The following data cover 9 point defects in crystals that contain potassium. For each, the table gives the maximum shift of a host atom, outward shift of the neighbours and maximum gap near the Fermi level, calculated with PBE in GPAW.

```
crystal     crystal structure                                                               defect  max. shift of a host atom (Å)  mean outward shift of neighbours (Å)  max. gap near the Fermi level (eV)
KInBr2                  P-3m1                                   In-on-K antisite, cell of 36 atoms                          0.027                                  0.00                                 2.5
KLi2PS4                 I-42m                                    S-on-P antisite, cell of 32 atoms                          0.097                                  0.10                                 1.0
RbKH2                    R-3m                                   K-on-Rb antisite, cell of 28 atoms                          0.074                                 -0.07                                 3.2
K4Li2AsP                 Amm2  Li vacancy, −3% biaxial strain in the (001) plane, cell of 31 atoms                          0.237                                  0.19                                 0.4
KInS2                    R-3m                                   In-on-K antisite, cell of 28 atoms                          0.030                                 -0.01                                 1.5
K2Pt4Se3S3                 Cm                           Pt vacancy (site 3 of 3), cell of 23 atoms                          0.633                                  0.25                                 0.3
K2CuAs                   Cmcm                                  As-on-Cu antisite, cell of 32 atoms                          0.409                                 -0.04                                 0.5
KNaLi2Se2                P4mm                                   Na-on-K antisite, cell of 24 atoms                          0.080                                 -0.04                                 2.1
KBiF6                    Ia-3                                         Bi vacancy, cell of 31 atoms                          1.263                                 -0.47                                 0.9
```

The largest maximum gap near the Fermi level in the table belongs to the K-on-Rb antisite in RbKH2 (3.2 eV). The smallest maximum gap near the Fermi level belongs to the Pt vacancy in K2Pt4Se3S3 (0.3 eV). Broadly, the maximum gap near the Fermi level moves against the maximum shift of a host atom: a larger maximum shift of a host atom mostly goes with a smaller maximum gap near the Fermi level. The Bi vacancy in KBiF6 and the Li vacancy in K4Li2AsP show an exception. The maximum shift of a host atom is larger for the Bi vacancy in KBiF6 (1.263 Å, against 0.237 Å for the Li vacancy in K4Li2AsP), yet the maximum gap near the Fermi level of the Bi vacancy in KBiF6 is larger: 0.9 eV against 0.4 eV.